We collect here the formation energy, maximum atomic spin moment and volume per atom of 11 crystals that contain gallium. Each value was computed with PBE using VASP 6.6.1.

```
crystal,structure,formation energy (eV/atom),max. spin moment of an atom (μB),volume per atom (Å³)
Ba2Ga3Co,Fmmm,-0.22,0.9,27.7
Lu6GaNi2,Immm,-0.41,0.0,22.7
V3GaO6,R3,-1.94,1.1,21.0
ScMn6GaSn5,P-6m2,-0.13,2.4,17.0
Mg3Ga7Co2,C2/c,-0.24,0.0,16.9
Zr6Ga16FeOs6,Fm-3m,-0.33,1.4,16.5
Zr3Ga6Co2,Pmmn,-0.49,0.8,16.3
CaGa8Co4,I4/mmm,-0.29,0.0,14.6
Ga6Ni6Sb,Immm,-0.24,0.0,14.0
LaGa4Fe9B,I4/mcm,-0.21,2.2,13.8
GaFe2P,P2_1,-0.29,1.1,11.9
```

The volume per atom ranges from 11.9 Å³ for GaFe2P to 27.7 Å³ for Ba2Ga3Co. The table shows no clear relation between the volume per atom and the formation energy. Averaged over the 3 crystals that contain iron, the volume per atom is 14.1 Å³. For the rest of the table the mean is 18.8 Å³.